Calculated mean nearest-neighbour distance, density and band gap of crystals that contain strontium

The table lists the mean nearest-neighbour distance, density and band gap of 6 crystals that contain strontium, calculated with r2SCAN+rVV10 in the unnamed code. The mean atomic mass comes from the formula, not from the calculations.

```
crystal,structure,mean atomic mass (u),mean nearest-neighbour distance (Å),density (g/cm³),band gap (eV)
SrMnBi2,I4/mmm,140.13,3.101,7.80,0.00
SrZrAl2O6,R32,32.88,1.953,5.39,3.99
SrTiO3,I4/mcm,36.70,2.093,5.15,2.33
SrF2,fluorite,41.87,2.496,4.36,7.52
SrCaF4,P4/nmm,33.95,2.409,3.86,7.60
SrCaF4,P4/mmm,33.95,2.396,3.86,7.52
```

The mean nearest-neighbour distance of SrMnBi2, 3.101 Å, is the largest in the table, and that of SrZrAl2O6, 1.953 Å, is the smallest. A higher mean atomic mass mostly goes with a larger mean nearest-neighbour distance. The tendency does not hold for SrTiO3 and SrCaF4 (P4/nmm): the mean atomic mass of SrTiO3 is higher (36.70 u against 33.95 u), but its mean nearest-neighbour distance, 2.093 Å, is smaller than that of SrCaF4 (P4/nmm), 2.409 Å.